**Table of maximum zone-centre phonon frequency without LO shift, Poisson's ratio and volume per atom for crystals of space group P4/mmm that contain oxygen**

Here are 9 crystals of space group P4/mmm that contain oxygen with their maximum zone-centre phonon frequency without LO shift, Poisson's ratio and volume per atom. The values come from rigid-ion Morse calculations run in LAMMPS.

| crystal | max. phonon at Γ, no LO shift (cm⁻¹) | Poisson's ratio | volume per atom (Å³) |
|---|---|---|---|
| Mg3ZnO4 | 668 | 0.2505 | 9.4 |
| BaSr2Ge3O9 | 728 | 0.2747 | 11.5 |
| BaSrGe2O6 | 724 | 0.2781 | 11.6 |
| SrCaTi2O6 | 798 | 0.2589 | 11.7 |
| Ba3Ti2SnO9 | 705 | 0.2606 | 13.2 |
| SrZnO2 | 583 | 0.2558 | 13.9 |
| Ba3Zr2TiO9 | 851 | 0.2546 | 14.2 |
| BaSr2Zr3O9 | 879 | 0.2641 | 14.5 |
| Ba4Zr3SnO12 | 829 | 0.2549 | 14.6 |

Poisson's ratio and volume per atom don't follow each other in any obvious way here.